The bulk modulus and elastic constant C33 of crystals that contain hafnium from calculation

The table below collects the bulk modulus and elastic constant C33 of 9 crystals that contain hafnium, all of which were calculated at the PET-OMat-S level with UPET.

| crystal | bulk modulus (GPa) | C33 (GPa) |
|---|---|---|
| Hf2Nb2AlN5 (I4/mmm) | 272.74 | 473 |
| HfNbN2 (P4/mmm) | 271.41 | 562 |
| ZrHfTaN3 (P-3m1) | 268.32 | 366 |
| HfAl2W3C2 (P3m1) | 188.02 | 284 |
| Zr2HfNbO8 (P-4m2) | 166.40 | 250 |
| Sr2HfMnO6 (P4/mmm) | 143.25 | 309 |
| BaHfTi2O6 (R3) | 140.10 | 190 |
| HfCo4Ge6 (I-42m) | 135.47 | 274 |
| ZrHfIn6 (I4mm) | 75.16 | 133 |

The bulk modulus spans the range from 75.16 GPa for ZrHfIn6 to 272.74 GPa for Hf2Nb2AlN5. In most of these crystals a higher elastic constant C33 is matched by a higher bulk modulus, although this holds as a tendency rather than a rule. One departure from the trend concerns HfNbN2 and Hf2Nb2AlN5. Although the elastic constant C33 of HfNbN2 is higher, at 562 GPa compared with 473 GPa, its bulk modulus is lower, 271.41 GPa against 272.74 GPa. The 3 crystals that contain nitrogen have a mean bulk modulus of 270.82 GPa, compared with 141.40 GPa for the remainder.